### Poisson's ratio, mean nearest-neighbour distance and density of crystals of space group C2/m

For 18 crystals of space group C2/m, the following table gives the Poisson's ratio, mean nearest-neighbour distance and density as calculated with MACE-MPA-0 in MACE.

| crystal | Poisson's ratio | mean nearest-neighbour distance (Å) | density (g/cm³) |
|---|---|---|---|
| TaW6 | 0.3260 | 2.7425 | 18.7 |
| WGeSn | 0.2892 | 2.7546 | 12.1 |
| W3Si4Ge2 | 0.2232 | 2.6160 | 10.6 |
| CoRh | 0.2991 | 2.5664 | 10.5 |
| NiRuMo | 0.3712 | 2.5522 | 10.5 |
| Ti2W3Si4 | 0.3558 | 2.5891 | 9.7 |
| Ni3Pd | 0.3148 | 2.5104 | 9.7 |
| TaNb4As5 | 0.3439 | 2.5930 | 8.4 |
| Mn2Fe3 | 0.1961 | 2.4255 | 8.4 |
| SrScFe4Ge4 | 0.2788 | 2.4908 | 6.5 |
| Zr6C5 | 0.2266 | 2.2687 | 6.4 |
| NaScMn4As4 | 0.3247 | 2.4963 | 5.9 |
| CoRuSi4 | 0.3736 | 2.3278 | 5.4 |
| NaLaSn2O6 | 0.2585 | 2.0747 | 4.6 |
| Mg6ZnGeSe8 | 0.2446 | 2.7446 | 4.5 |
| Sr6Si2SO | 0.3102 | 2.7266 | 3.5 |
| BaSrAl8 | 0.2803 | 2.8306 | 3.2 |
| MgS2 | 0.3502 | 2.2612 | 2.4 |

Looking down the Poisson's ratio column, the largest value belongs to CoRuSi4 (0.3736) and the smallest to Mn2Fe3 (0.1961). For these crystals, the mean nearest-neighbour distance and the Poisson's ratio appear to vary independently of each other.